Here we summarize SCAN calculations in VASP of the maximum atomic spin moment and maximum gap near the Fermi level for 9 point defects in crystals that contain sodium. All calculations start from structures relaxed with r2SCAN.

| crystal | crystal structure | defect | max. spin moment of an atom (μB) | max. gap near the Fermi level (eV) |
|---|---|---|---|---|
| Na2CdSiO4 | C222_1 | In-doped, cell of 32 atoms | 0.20 | 2.492 |
| Na2MoO4 | spinel | Ta-doped, cell of 56 atoms | 0.20 | 4.554 |
| KNa2AsO4 | I-42m | Si-doped, cell of 32 atoms | 0.21 | 3.903 |
| NaH | rock salt | Sn-doped, cell of 32 atoms | 0.28 | 2.060 |
| NaNO2 | Imm2 | 25% C | 0.29 | 1.528 |
| KNa4Cl5 | R-3m | Cd-doped, cell of 30 atoms | 0.38 | 3.239 |
| NaNO3 | R-3c | Hg-doped, cell of 40 atoms | 0.43 | 1.553 |
| NaReO4 | I4_1/a | 6.25% N | 0.53 | 2.114 |
| Na14Mn2O9 | P-3 | Na vacancy (site 1 of 3), cell of 24 atoms | 4.36 | 0.389 |

In general, crystals with a larger maximum atomic spin moment have a smaller maximum gap near the Fermi level, although the relation is only approximate. Compare NaReO4 with 6.25% N and NaNO2 with 25% C. The maximum atomic spin moment is larger for NaReO4 with 6.25% N (0.53 μB against 0.29 μB), but the maximum gap near the Fermi level of NaReO4 with 6.25% N is larger (2.114 eV against 1.528 eV), contrary to the trend. Comparing Cd-doped KNa4Cl5 with Sn-doped NaH gives a further exception. The maximum atomic spin moment is larger for Cd-doped KNa4Cl5 (0.38 μB against 0.28 μB), but the maximum gap near the Fermi level of Cd-doped KNa4Cl5 is larger (3.239 eV against 2.060 eV). Of all the crystals listed, Ta-doped Na2MoO4 has the largest maximum gap near the Fermi level (4.554 eV) and the Na vacancy in Na14Mn2O9 the smallest (0.389 eV).